The table lists the Fermi velocity and density of states near the Fermi level of 18 crystals that contain palladium. The values were calculated with LDA in FLEUR. The calculations used structures relaxed beforehand with r2SCAN. The mean atomic mass comes from the formula alone, not from the calculations.

| crystal | structure | mean Fermi velocity (×10⁵ m/s) | mean atomic mass (u) | DOS within 0.2 eV of the Fermi level (states/eV per atom) |
|---|---|---|---|---|
| Al2Pd | antifluorite | 10.543 | 53 | 0.39 |
| Ti2Pd | I4/mmm | 4.061 | 67 | 0.66 |
| MnFeNiPd | P4mm | 2.954 | 69 | 0.87 |
| CuPd | CsCl type | 3.009 | 85 | 1.03 |
| InNiCuPd | Pmmm | 4.858 | 86 | 0.31 |
| AlPd3 | Cu3Au type | 3.461 | 87 | 0.82 |
| NiPd2Sn | Heusler | 5.974 | 98 | 0.58 |
| InCuPd2 | I4/mmm | 10.122 | 98 | 0.25 |
| NbPd2 | I4/mmm | 3.267 | 102 | 0.72 |
| Pd2Mo | I4/mmm | 1.958 | 103 | 0.90 |
| AgPd2Sn | Heusler | 9.105 | 110 | 0.40 |
| AgPd2Sn | P-6m2 | 6.601 | 110 | 0.37 |
| PdSn | NiAs type | 7.650 | 113 | 0.50 |
| PdTe2 | CdI2 type | 6.387 | 121 | 0.49 |
| TaPd2 | I4/mmm | 3.992 | 131 | 0.53 |
| PdPt | R-3m | 3.385 | 151 | 1.91 |
| AuPd | R-3m | 4.714 | 152 | 0.72 |
| InAu2Pd | P3m1 | 7.259 | 154 | 0.38 |

The density of states near the Fermi level ranges from 0.25 states/eV per atom for InCuPd2 to 1.91 states/eV per atom for PdPt. Most crystals with a higher Fermi velocity show a lower density of states near the Fermi level. The tendency does not hold for PdSn and InNiCuPd. The Fermi velocity of PdSn is higher: 7.650 ×10⁵ m/s against 4.858 ×10⁵ m/s. But its density of states near the Fermi level is higher: 0.50 states/eV per atom against 0.31 states/eV per atom. Averaged over the 3 crystals that contain indium, the density of states near the Fermi level is 0.31 states/eV per atom. Averaged over the others, it is 0.73 states/eV per atom.